### Table of elastic constant C11, elastic constant C44 and mean nearest-neighbour distance for crystals that contain gallium

The table lists elastic constant C11, elastic constant C44 and mean nearest-neighbour distance for 12 crystals that contain gallium. All values were calculated with MACE-MPA-0 in MACE.

| crystal | structure | C11 (GPa) | C44 (GPa) | mean nearest-neighbour distance (Å) |
|---|---|---|---|---|
| LiGa2Au | Heusler | 55.59 | 26.3 | 2.78 |
| Ga2AuPd | Heusler | 95.13 | 1.3 | 2.77 |
| Sc2GaInS6 | P-6m2 | 102.04 | 29.8 | 2.51 |
| GaIn6P7 | R3m | 113.01 | 25.9 | 2.55 |
| Ga2AsN | P3m1 | 114.57 | 31.6 | 2.12 |
| Mn2AlGaSn2 | P4mm | 116.86 | 41.0 | 2.64 |
| GaIn3Pt2 | P-4m2 | 118.29 | 22.9 | 2.75 |
| AlGaIn5N7 | R3m | 204.98 | 45.7 | 2.07 |
| AlGaHgO4 | R3m | 208.71 | 27.9 | 1.98 |
| AlGaW4C2 | P-6m2 | 327.98 | 119.3 | 2.27 |
| GaRu2 | P6_3/mmc | 335.85 | 24.5 | 2.53 |
| ScGa3B4O12 | R32 | 350.03 | 42.0 | 1.51 |

The mean nearest-neighbour distance and the elastic constant C11 mostly move in opposite directions. Where the mean nearest-neighbour distance is larger, the elastic constant C11 is usually lower. The tendency does not hold for every pair. For GaIn3Pt2, the mean nearest-neighbour distance is larger than for Sc2GaInS6 (2.75 Å and 2.51 Å), but the elastic constant C11 is higher (118.29 GPa and 102.04 GPa). The mean nearest-neighbour distance is largest for LiGa2Au (2.78 Å) and smallest for ScGa3B4O12 (1.51 Å).